## Surface energy, density of states near the Fermi level and band gap across a set of films with (110) faces

The table below collects the surface energy, density of states near the Fermi level and band gap of 17 films with (110) faces, all of them calculated with r2SCAN in GPAW 26.7.0.

```json
[
  {"crystal": "TaVRu2(110)", "crystal structure": "P4/mmm", "film": "4.1 Å", "surface energy (J/m²)": 2.71, "DOS within 0.2 eV of the Fermi level (states/eV per atom)": 1.215, "band gap (eV)": 0.0},
  {"crystal": "LiMgPdSn(110)", "crystal structure": "F-43m", "film": "4.5 Å", "surface energy (J/m²)": 0.85, "DOS within 0.2 eV of the Fermi level (states/eV per atom)": 0.424, "band gap (eV)": 0.0},
  {"crystal": "TiVCN(110)", "crystal structure": "P4/mmm", "film": "4.1 Å", "surface energy (J/m²)": 1.52, "DOS within 0.2 eV of the Fermi level (states/eV per atom)": 0.507, "band gap (eV)": 0.0},
  {"crystal": "AuSn(110)", "crystal structure": "P4/mmm", "film": "14.6 Å", "surface energy (J/m²)": 0.43, "DOS within 0.2 eV of the Fermi level (states/eV per atom)": 0.396, "band gap (eV)": 0.0},
  {"crystal": "WAs(110)", "crystal structure": "I4_1md", "film": "4.7 Å", "surface energy (J/m²)": 1.07, "DOS within 0.2 eV of the Fermi level (states/eV per atom)": 0.411, "band gap (eV)": 0.0},
  {"crystal": "SrSi2(110)", "crystal structure": "I4_1/amd", "film": "4.7 Å", "surface energy (J/m²)": 0.66, "DOS within 0.2 eV of the Fermi level (states/eV per atom)": 0.364, "band gap (eV)": 0.0},
  {"crystal": "Ta(110)", "crystal structure": "bcc", "film": "13.9 Å", "surface energy (J/m²)": 2.54, "DOS within 0.2 eV of the Fermi level (states/eV per atom)": 1.233, "band gap (eV)": 0.0},
  {"crystal": "RuMoSi(110)", "crystal structure": "half-Heusler", "film": "8.1 Å", "surface energy (J/m²)": 2.59, "DOS within 0.2 eV of the Fermi level (states/eV per atom)": 0.625, "band gap (eV)": 0.0},
  {"crystal": "PtSn4(110)", "crystal structure": "Ccce", "film": "11.2 Å", "surface energy (J/m²)": 0.62, "DOS within 0.2 eV of the Fermi level (states/eV per atom)": 0.377, "band gap (eV)": 0.0},
  {"crystal": "Mo6C5(110)", "crystal structure": "C2/m", "film": "8.8 Å", "surface energy (J/m²)": 1.82, "DOS within 0.2 eV of the Fermi level (states/eV per atom)": 0.417, "band gap (eV)": 0.0},
  {"crystal": "TaO2(110)", "crystal structure": "I4_1/amd", "film": "7.1 Å", "surface energy (J/m²)": 2.04, "DOS within 0.2 eV of the Fermi level (states/eV per atom)": 0.100, "band gap (eV)": 0.0},
  {"crystal": "VWSi2Ge2(110)", "crystal structure": "P4/mmm", "film": "9.1 Å", "surface energy (J/m²)": 2.06, "DOS within 0.2 eV of the Fermi level (states/eV per atom)": 0.755, "band gap (eV)": 0.0},
  {"crystal": "ReMoTe2S2(110)", "crystal structure": "Imm2", "film": "15.0 Å", "surface energy (J/m²)": 0.45, "DOS within 0.2 eV of the Fermi level (states/eV per atom)": 0.312, "band gap (eV)": 0.0},
  {"crystal": "AlRe2B2(110)", "crystal structure": "Cmmm", "film": "5.9 Å", "surface energy (J/m²)": 2.98, "DOS within 0.2 eV of the Fermi level (states/eV per atom)": 0.647, "band gap (eV)": 0.0},
  {"crystal": "TiAu4(110)", "crystal structure": "I4/m", "film": "9.1 Å", "surface energy (J/m²)": 1.27, "DOS within 0.2 eV of the Fermi level (states/eV per atom)": 0.699, "band gap (eV)": 0.0},
  {"crystal": "Ir(110)", "crystal structure": "fcc", "film": "8.1 Å", "surface energy (J/m²)": 3.05, "DOS within 0.2 eV of the Fermi level (states/eV per atom)": 1.149, "band gap (eV)": 0.0},
  {"crystal": "CdO(110)", "crystal structure": "rock salt", "film": "6.6 Å", "surface energy (J/m²)": 1.46, "DOS within 0.2 eV of the Fermi level (states/eV per atom)": 0.151, "band gap (eV)": 0.0}
]
```

- Among these crystals the surface energy is highest for Ir(110), at 3.05 J/m², and lowest for AuSn(110), at 0.43 J/m².
- The surface energy broadly follows the density of states near the Fermi level, so that crystals whose density of states near the Fermi level is higher tend to have a surface energy that is higher too.
- The tendency does not hold everywhere. Compared with TaO2(110), LiMgPdSn(110) has the higher density of states near the Fermi level (0.424 states/eV per atom against 0.100 states/eV per atom) but a surface energy that is lower, 0.85 J/m² against 2.04 J/m².
- AuSn(110) and CdO(110) form another such case. The density of states near the Fermi level of AuSn(110) (0.396 states/eV per atom) is higher than that of CdO(110) (0.151 states/eV per atom), and still the surface energy of AuSn(110) is lower, at 0.43 J/m² compared with 1.46 J/m².
- The 3 crystals that contain tin have a mean surface energy of 0.63 J/m², whereas the others average 1.87 J/m².